Calculated volume per atom and Fermi velocity for 12 crystals that contain indium are tabulated here. Method: PBE, program: ABINIT.

<table>
<tr><th>crystal</th><th>volume per atom (Å³)</th><th>mean Fermi velocity (×10⁵ m/s)</th></tr>
<tr><td>InPt3 (Cu3Au type)</td><td>16.60</td><td>3.772</td></tr>
<tr><td>InN (WC type)</td><td>13.62</td><td>4.011</td></tr>
<tr><td>InAgPCl (P-6m2)</td><td>26.47</td><td>5.095</td></tr>
<tr><td>TiInCN (P4/mmm)</td><td>11.92</td><td>5.173</td></tr>
<tr><td>In2SbAs (P-4m2)</td><td>33.06</td><td>9.672</td></tr>
<tr><td>InSb (WC type)</td><td>27.74</td><td>10.556</td></tr>
<tr><td>InBi (rock salt)</td><td>31.68</td><td>10.573</td></tr>
<tr><td>InCu3 (Cu3Au type)</td><td>14.40</td><td>11.497</td></tr>
<tr><td>LiInAg2 (Heusler)</td><td>18.38</td><td>12.149</td></tr>
<tr><td>InAg3 (Cu3Au type)</td><td>19.01</td><td>12.229</td></tr>
<tr><td>InCd (CsCl type)</td><td>25.94</td><td>13.378</td></tr>
<tr><td>InCd (R-3m)</td><td>25.34</td><td>15.579</td></tr>
</table>

Of all entries, InCd (R-3m) has the highest Fermi velocity at 15.579 ×10⁵ m/s, while InPt3 has the lowest at 3.772 ×10⁵ m/s. In this set, the volume per atom does not follow the Fermi velocity in any clear way. InAgPCl (Fermi velocity 5.095 ×10⁵ m/s, volume per atom 26.47 Å³) and TiInCN (Fermi velocity 5.173 ×10⁵ m/s, volume per atom 11.92 Å³) match in Fermi velocity but not in volume per atom.